Crystals of space group Cmmm that contain tungsten and their Fermi velocity and density of states near the Fermi level

The table lists the Fermi velocity and density of states near the Fermi level of 7 crystals of space group Cmmm that contain tungsten, as calculated with PBE in FLEUR MaX-R8.1. The mean atomic mass is not a result of the calculations but follows from the chemical formula.

| crystal | mean Fermi velocity (×10⁵ m/s) | mean atomic mass (u) | DOS within 0.2 eV of the Fermi level (states/eV per atom) |
|---|---|---|---|
| TaW | 6.26 | 182 | 0.8 |
| Ta3W | 4.84 | 182 | 1.1 |
| HfW | 4.99 | 181 | 1.2 |
| WMo | 7.55 | 140 | 0.5 |
| NbW | 7.15 | 138 | 0.7 |
| VW | 4.90 | 117 | 0.9 |
| TiW | 4.02 | 116 | 1.4 |

As a rule, crystals whose Fermi velocity is higher have a lower density of states near the Fermi level. The tendency is not followed by HfW and Ta3W. Although the Fermi velocity of HfW is higher (4.99 ×10⁵ m/s against 4.84 ×10⁵ m/s), its density of states near the Fermi level is higher than that of Ta3W (1.2 states/eV per atom against 1.1 states/eV per atom). No steady trend in the Fermi velocity is seen along the series VW 4.90 ×10⁵ m/s, NbW 7.15 ×10⁵ m/s, TaW 6.26 ×10⁵ m/s, in which a single element moves down its group. With 7.55 ×10⁵ m/s, the Fermi velocity of WMo is the highest in the table. That of TiW, 4.02 ×10⁵ m/s, is the lowest.